## Volume per atom and lattice parameter c across a set of crystals of space group Pnc2 that contain oxygen

Here we look at 12 crystals of space group Pnc2 that contain oxygen. For each one, the volume per atom and lattice parameter c were computed with PET-OMat-S, using UPET, and the results are collected in the table.

```
crystal  volume per atom (Å³)  c (Å)
HfTiO4                  11.51  5.715
VSnO4                   11.33  5.667
TaVO4                   11.40  5.671
HfSnO4                  12.41  5.785
TiSnO4                  11.52  5.752
TaAlO4                  10.39  5.525
VWO4                    11.43  5.697
ScTaO4                  11.96  5.745
ZrTiO4                  11.66  5.711
TiTaO4                  11.37  5.699
TiVO4                   10.37  5.509
ZrSnO4                  12.57  5.784
```

For lattice parameter c, the table runs from 5.509 Å for TiVO4 up to 5.785 Å for HfSnO4. As a rough rule, crystals with a larger lattice parameter c also tend to have a larger volume per atom.

The trend breaks for HfTiO4 and ZrTiO4: HfTiO4 has a larger lattice parameter c (5.715 Å, against 5.711 Å for ZrTiO4), but the volume per atom of HfTiO4 is smaller, at 11.51 Å³ against 11.66 Å³. A mean lattice parameter c of 5.747 Å for the 4 crystals that contain tin stands against 5.659 Å for all the others. In TiSnO4 5.752 Å, ZrSnO4 5.784 Å, HfSnO4 5.785 Å, a single element is replaced by the next one down its group each time, and the lattice parameter c goes up with each replacement.